Band gaps in crystals that contain potassium

Here we collect the band gaps of 11 crystals that contain potassium. The values come from calculations with PBE0@PBE, run in GPAW 26.7.0. These calculations start from structures relaxed beforehand with r2SCAN. Unlike the other columns, the mean atomic mass is not computed. It is fixed by the formula.

\begin{tabular}{lrr}
\hline
crystal & mean atomic mass (u) & band gap (eV) \\
\hline
K3TaNb2O9 (Amm2) & 41.9 & 4.561 \\
K3SbS4 (I-43m) & 45.9 & 4.054 \\
KMgAs (P4/nmm) & 46.1 & 2.583 \\
K2WO4 (C2/m) & 46.6 & 6.958 \\
K2TaSbO6 (P4/mmm) & 47.7 & 3.097 \\
K4CdAs2 (R-3m) & 59.8 & 1.855 \\
K3NbSe4 (R3c) & 65.8 & 3.523 \\
K3SbSe4 (R3c) & 69.4 & 3.149 \\
K3Ag3As2 (R-3m) & 73.8 & 2.451 \\
CsK2Sb (Heusler) & 83.2 & 2.180 \\
KMgBi (P4/nmm) & 90.8 & 1.636 \\
\hline
\end{tabular}

- In most cases, a higher mean atomic mass comes with a smaller band gap.
- K3NbSe4 and KMgAs break the pattern. The mean atomic mass is 65.8 u for K3NbSe4 and 46.1 u for KMgAs. The band gap is 3.523 eV for K3NbSe4 and 2.583 eV for KMgAs, so that of K3NbSe4 is larger.
- We can split the table in two. The 3 crystals that contain oxygen average 4.872 eV in band gap. The others average 2.679 eV.